### Crystals that contain copper: formation energy and mean nearest-neighbour distance

The table gives formation energy and mean nearest-neighbour distance for 17 crystals that contain copper, calculated with MACE-MPA-0 in MACE. The mean atomic mass is not a calculated result but follows from the formula.

```
crystal             formation energy (eV/atom)  mean nearest-neighbour distance (Å)  mean atomic mass (u)
Mg2CuAuSi2 (F222)                      −0.0192                                 2.63                    61
CuPt (Cmmm)                            −0.0957                                 2.62                   129
ZnCu2O4 (I4_1/a)                       −0.8275                                 1.91                    37
AlCuSi2O6 (C2/c)                       −2.6083                                 1.66                    24
Cu3Au3Sn5Bi (P3m1)                     −0.0847                                 2.72                   132
Ni3Cu5 (Cm)                             0.0180                                 2.51                    62
Cu5Sn (C2)                              0.0185                                 2.64                    73
GaCuSeO (R3m)                          −0.6762                                 2.16                    57
CuPSe (Pnma)                           −0.1302                                 2.25                    58
KInCu2O4 (Amm2)                        −0.9603                                 2.00                    43
SrCuPbO3 (Imm2)                        −1.5851                                 2.17                    68
Al3Ni2Cu2 (C2/m)                       −0.3531                                 2.49                    46
Ga3CuP2Te2 (P-4m2)                     −0.3467                                 2.47                    74
Cr4AlCuS8 (F-43m)                      −0.7533                                 2.32                    40
AlCuAg2 (P4/mmm)                       −0.0272                                 2.79                    77
Al2Cu (Immm)                           −0.0561                                 2.66                    39
Cu3Ag3Sn2 (R-3m)                        0.0683                                 2.69                    94
```

Crystals with a higher formation energy mostly have a larger mean nearest-neighbour distance as well. Ni3Cu5 and Cu3Au3Sn5Bi go against this tendency. The formation energy of Ni3Cu5 is 0.0180 eV/atom and that of Cu3Au3Sn5Bi is −0.0847 eV/atom, but the mean nearest-neighbour distance of Ni3Cu5, 2.51 Å, is smaller than that of Cu3Au3Sn5Bi, 2.72 Å. Split by whether they contain oxygen, the crystals give mean formation energies of −1.3315 eV/atom for the 5 that do and −0.1468 eV/atom for the others. Cu3Ag3Sn2 has the highest formation energy in the table, 0.0683 eV/atom. The lowest belongs to AlCuSi2O6, with −2.6083 eV/atom.